## Calculated volume per atom, electronic permittivity, static permittivity and bulk modulus for crystals of space group P2/m that contain oxygen

Here are 7 crystals of space group P2/m that contain oxygen with their volume per atom, electronic permittivity, static permittivity and bulk modulus. The values come from PBEsol calculations run in VASP 6.6.1.

```
crystal,volume per atom (Å³),electronic relative permittivity,static relative permittivity,bulk modulus (GPa)
ZrSi2GeO8,9.4,4.4,18.44,253.99
SiGeSn2O8,10.4,4.3,13.65,224.72
AlGaCu2O4,10.4,5.8,9.96,174.35
ScAlCu2O4,11.3,6.0,12.24,162.17
Mg4ZrSnO8,11.3,3.7,14.02,141.12
Hf2GeSnO8,11.6,4.6,19.09,216.68
ScInCu2O4,13.2,5.7,11.52,139.49
```

Of all the crystals here, ScInCu2O4 has the lowest bulk modulus, 139.49 GPa, and ZrSi2GeO8 the highest, 253.99 GPa. There is a rough inverse trend. A larger volume per atom usually comes with a lower bulk modulus. Compare Hf2GeSnO8 and ScAlCu2O4: Hf2GeSnO8 has a volume per atom of 11.6 Å³ and ScAlCu2O4 one of 11.3 Å³, so Hf2GeSnO8 has the larger volume per atom. Its bulk modulus is higher, though: 216.68 GPa for Hf2GeSnO8, 162.17 GPa for ScAlCu2O4. Mean bulk modulus: 231.80 GPa for the 3 crystals that contain germanium, 154.28 GPa for all others.